**Calculated effective electron mass and entropy at 298 K of crystals of space group I-4**

Listed: effective electron mass and entropy at 298 K of 10 crystals of space group I-4, computed with PBEsol in VASP.

| crystal | electron mass (mₑ) | entropy at 298 K (J/(K·mol of atoms)) |
|---|---|---|
| ZnIn2Te4 | 0.09 | 45.5 |
| ZnGa2Se4 | 0.13 | 36.3 |
| GeSnSe4 | 0.19 | 41.8 |
| Al2CuAgS4 | 0.21 | 28.9 |
| ZnAl2Te4 | 0.32 | 38.9 |
| ZnGa2Te4 | 0.33 | 42.1 |
| AlPO4 | 0.56 | 16.3 |
| WMoPb2O8 | 1.09 | 27.1 |
| BaW2PbO8 | 1.14 | 27.0 |
| SrMo2PbO8 | 1.65 | 24.6 |

ZnIn2Te4 has the highest entropy at 298 K in the table, at 45.5 J/(K·mol of atoms). AlPO4 has the lowest, at 16.3 J/(K·mol of atoms). Where the effective electron mass is larger, the entropy at 298 K is usually lower. The trend is not followed by ZnGa2Te4 and ZnGa2Se4. The effective electron mass of ZnGa2Te4 is larger (0.33 mₑ, against 0.13 mₑ for ZnGa2Se4), while the entropy at 298 K of ZnGa2Te4, at 42.1 J/(K·mol of atoms), is higher than the 36.3 J/(K·mol of atoms) of ZnGa2Se4. Down one group of the periodic table, with all else fixed, the entropy at 298 K increases steadily: ZnAl2Te4 38.9 J/(K·mol of atoms), ZnGa2Te4 42.1 J/(K·mol of atoms), ZnIn2Te4 45.5 J/(K·mol of atoms). The 4 crystals that contain oxygen have a mean entropy at 298 K of 23.8 J/(K·mol of atoms), the others a mean of 38.9 J/(K·mol of atoms).